Calculated values of maximum atomic spin moment and density of states near the Fermi level for crystals that contain selenium

For 7 crystals that contain selenium, the table gives the maximum atomic spin moment and density of states near the Fermi level as we calculate them with PBE, using CP2K 2026.2. Before these calculations, rev-vdW-DF2 relaxes all crystal structures. We take the mean atomic mass from the formula, not from the calculations. Whether all of these crystals can be made lies outside what such calculations show, and some are known only on paper.

| crystal | structure | max. spin moment of an atom (μB) | mean atomic mass (u) | DOS within 0.2 eV of the Fermi level (states/eV per atom) |
|---|---|---|---|---|
| NbCrSe4 | P2/m | 2.963 | 76.8 | 0.390 |
| NbCrSe2S2 | P2/m | 2.856 | 61.2 | 0.351 |
| ZrReSnSe6 | P3m1 | 1.092 | 96.7 | 0.365 |
| ReSnSe4 | P-3m1 | 1.090 | 103.5 | 0.457 |
| ReSnSe4 | P3m1 | 1.036 | 103.5 | 0.494 |
| ZrPtMoSe6 | R3 | 0.000 | 95.1 | 0.861 |
| NbFeSe2S2 | P2/m | 0.000 | 61.8 | 0.628 |

For the remaining crystals the mean maximum atomic spin moment is 0.804 μB, while for the 3 that contain niobium it is 1.940 μB. The maximum atomic spin moment tends to fall as the density of states near the Fermi level rises: where the density of states near the Fermi level is higher, the maximum atomic spin moment is mostly smaller. The tendency does not hold for NbCrSe4 and NbCrSe2S2. Although NbCrSe4 has the higher density of states near the Fermi level of the two, 0.390 states/eV per atom against 0.351 states/eV per atom, its maximum atomic spin moment of 2.963 μB is larger than the 2.856 μB of NbCrSe2S2.